**Table of density and volume per atom for crystals of two elements**

For 10 crystals of two elements, the density and volume per atom given here come from PBE calculations run in the unnamed plane-wave code. The mean atomic mass needs no calculation of the crystal and is derived from the formula alone.

| crystal | density (g/cm³) | mean atomic mass (u) | volume per atom (Å³) |
|---|---|---|---|
| RuW2 (P4/nmm) | 16.6 | 156.2 | 15.66 |
| Ag3Sb2 (P4/mmm) | 7.6 | 113.4 | 24.66 |
| SrCd (CsCl type) | 5.0 | 100.0 | 33.30 |
| TaN (P6_3mc) | 12.3 | 97.5 | 13.18 |
| Cu2Mo (F-43m) | 8.3 | 74.3 | 14.88 |
| Si4Se3 (R3) | 3.4 | 49.9 | 24.43 |
| ZnS (P6/mmm) | 4.8 | 48.7 | 16.83 |
| V3F (Cu3Au type) | 5.6 | 43.0 | 12.84 |
| ZrO2 (P2_1/c) | 5.7 | 41.1 | 12.02 |
| CoSi2 (fluorite) | 5.0 | 38.4 | 12.83 |

The volumes per atom span 12.02 Å³ (ZrO2) to 33.30 Å³ (SrCd). The volume per atom tends to follow the mean atomic mass: a higher mean atomic mass usually comes with a larger volume per atom. TaN and ZnS go against this tendency: TaN has the higher mean atomic mass (97.5 u against 48.7 u), yet its volume per atom is smaller (13.18 Å³ against 16.83 Å³).